### Gap between filled and empty levels and defect formation energy of point defects in crystals that contain phosphorus

Here we have 6 point defects in crystals that contain phosphorus, and for each one the gap between filled and empty levels and defect formation energy were calculated with PBEsol, using Quantum ESPRESSO.

| crystal | crystal structure | defect | gap between filled and empty levels (eV) | defect formation energy (eV) |
|---|---|---|---|---|
| AlGa3As3P | R3m | P-on-As antisite (next to 1 Al and 3 Ga), cell of 32 atoms | 0.92 | -0.187 |
| Cd2AsP3 | C2 | As-on-Cd antisite, cell of 24 atoms | 0.00 | 1.734 |
| Ga2AsP | P3m1 | P-on-As antisite (site 1 of 3), cell of 36 atoms | 0.93 | -0.221 |
| CdHgPI | Pmm2 | Hg vacancy, cell of 31 atoms | 0.13 | 2.232 |
| MgCuP | Pnma | P vacancy, cell of 23 atoms | 0.00 | 2.514 |
| Al2AsP | R3m | As-on-Al antisite (next to 1 As and 3 P), cell of 28 atoms | 0.50 | 2.408 |

Looking across the table, a higher defect formation energy tends to come with a smaller gap between filled and empty levels. The tendency does not hold for every pair. The As-on-Al antisite in Al2AsP has the higher defect formation energy (2.408 eV against 1.734 eV for the As-on-Cd antisite in Cd2AsP3), yet its gap between filled and empty levels of 0.50 eV is larger than that of the As-on-Cd antisite in Cd2AsP3, at 0.00 eV.

All the defects are neutral, with energies taken for atoms exchanged with the pure elements.